# Calculated electron affinity and band gap for films that contain oxygen

The electron affinity and band gap tabulated here were calculated for 10 films that contain oxygen. The calculations used rVV10 and were run in VASP 6.6.1. The geometries used here are not relaxed with the same method as the properties. They come from an earlier relaxation with PBEsol.

```
crystal        crystal structure                     film  electron affinity (eV)  band gap (eV)
LiTaO3(11-20)                R3c                    7.7 Å                   4.040            3.1
Li2O(311)                      –  14 Å, Li at the surface                   1.872            2.5
SiO2(101)                 rutile                    4.5 Å                   2.537            5.2
Ba2HfO4(001)              I4/mmm                   20.0 Å                   1.416            2.6
Al2O3(11-20)                 R3m                    9.1 Å                   3.627            3.2
Mg2CdO3(010)                Immm                    8.9 Å                   3.401            1.8
Li9AgO5(311)                   –  14 Å, Ag at the surface                   3.955            1.0
TaPO5(100)                     –   10 Å, O at the surface                   5.131            2.5
Ga2O3(0001)                 R-3c                    9.0 Å                   4.258            2.8
HfO2(100)                 Pca2_1                    7.8 Å                   3.400            4.0
```

At 5.131 eV, the electron affinity of TaPO5(100) exceeds that of every other entry, and at 1.416 eV, the electron affinity of Ba2HfO4(001) is below all the rest. No clear relationship between the band gap and the electron affinity emerges from this table.